This table contains net spin moments per atom of 9 crystals that contain iron, computed at the BLYP level with VASP 6.6.1. Structural relaxation had been carried out separately, with PBEsol, prior to these calculations. Unlike the other columns, the mean atomic mass follows from the formula alone.

| crystal | mean atomic mass (u) | net moment per atom (μB) |
|---|---|---|
| FeNi3 (Cu3Au type) | 57.98 | 1.15 |
| Fe3NiPdPt (Amm2) | 87.95 | 1.59 |
| MnFeCo5Pt (Pmmm) | 75.07 | 1.53 |
| TlFe2 (Cmmm) | 105.36 | 0.00 |
| MnFeF6 (R-3) | 28.10 | 0.93 |
| FeGe (zinc blende) | 64.24 | 0.76 |
| Fe2TeSe (P-6m2) | 79.57 | 0.78 |
| Fe3CoNiPd (Amm2) | 65.26 | 1.68 |
| Fe2Sn (Cmmm) | 76.80 | 0.00 |

A similar mean atomic mass, 64.24 u for FeGe and 65.26 u for Fe3CoNiPd, is accompanied by a clearly different net spin moment per atom: 0.76 μB and 1.68 μB respectively. In these data, the mean atomic mass gives no clear indication of the net spin moment per atom. Among the listed crystals, 3 contain nickel. Their mean net spin moment per atom is 1.47 μB, compared with 0.67 μB for the rest.

The synthesis of all of these crystals is not shown to be possible by such calculations. Some exist only on paper.